# Calculated Debye temperature, elastic constant C11 and Young's modulus of crystals that contain fluorine

Below are the Debye temperature, elastic constant C11 and Young's modulus for 9 crystals that contain fluorine. I obtained every value from PBE calculations run in GPAW 26.7.0.

| crystal | elastic Debye temperature (K) | C11 (GPa) | Young's modulus (GPa) |
|---|---|---|---|
| Cs2NiF6 (Fm-3m) | 161 | 25.15 | 18.1 |
| Rb2SnF6 (P-3m1) | 188 | 43.44 | 23.6 |
| RbHgF3 (cubic perovskite) | 201 | 85.48 | 41.3 |
| CuPbPF (P4/mmm) | 245 | 64.59 | 69.3 |
| RbCdF3 (cubic perovskite) | 277 | 96.61 | 58.4 |
| Rb2NaYF6 (Fm-3m) | 286 | 65.11 | 47.7 |
| CuSnPF (P4/mmm) | 326 | 91.90 | 90.8 |
| ZrZnF6 (Fm-3m) | 390 | 170.21 | 80.0 |
| AlF3 (ReO3 type) | 740 | 294.80 | 189.1 |

On the whole, a higher Young's modulus is mostly found in the crystals whose Debye temperature is higher. I note an exception in Rb2NaYF6 compared with CuPbPF: its Debye temperature is higher (286 K versus 245 K), while its Young's modulus is lower (47.7 GPa versus 69.3 GPa).